What follows is a table of 10 crystals of three elements with their Debye temperature, elastic constant C13 and effective hole mass, each value calculated with vdW-DF-C09 in SIESTA 5.4.2.

```
crystal	structure	elastic Debye temperature (K)	C13 (GPa)	hole mass (mₑ)
MgGeN2	R-3m	830	44.9	0.7
GaBP2	P3m1	598	38.2	0.3
Sr2SiO4	I4/mmm	586	87.2	1.1
Sr2PbO4	I4/mmm	378	63.4	1.5
LaScO3	P-6m2	368	49.2	1.5
AlGaSe5	I-4	255	14.3	0.5
Zn2AsI	R3m	186	17.7	0.1
Cs2ClF	P4/mbm	176	12.2	1.2
RbTlH2	P4/mmm	173	1.2	0.4
Cs2BrF	P4/mbm	154	12.5	1.0
```

The elastic constant C13 follows the Debye temperature fairly well, in the sense that crystals whose Debye temperature is higher mostly have a higher elastic constant C13 too. MgGeN2 and Sr2SiO4 go against the trend. With a Debye temperature of 830 K, MgGeN2 lies above Sr2SiO4 at 586 K, while its elastic constant C13 is lower, at 44.9 GPa against 87.2 GPa.